Values of work function and mean nearest-neighbour distance in a set of films with (10-10) faces

All entries in the table come from LDA calculations in SIESTA 5.4.2 and give the work function and mean nearest-neighbour distance of 8 films with (10-10) faces.

```
crystal,crystal structure,film,work function (eV),mean nearest-neighbour distance (Å)
Al(10-10),P6_3/mmc,4.9 Å,4.0,2.730
CrPtSb2(10-10),–,"7 Å, Sb at the surface",4.8,2.688
CuAuSb2(10-10),–,"11 Å, Sb at the surface",4.6,2.672
Pd(10-10),–,"9 Å, Pd at the surface",5.5,2.647
Cu3Ag2Au3Sb4(10-10),–,"11 Å, Ag at the surface",4.9,2.629
TiO(10-10),P-62m,11.4 Å,3.2,1.991
SiC(10-10),NiAs type,9.9 Å,6.1,1.987
WN(10-10),wurtzite,7.6 Å,4.4,1.965
```

Within these crystals, the work function gives little guide to the mean nearest-neighbour distance. Of all entries, Al(10-10) has the largest mean nearest-neighbour distance, at 2.730 Å, and WN(10-10) the smallest mean nearest-neighbour distance, at 1.965 Å.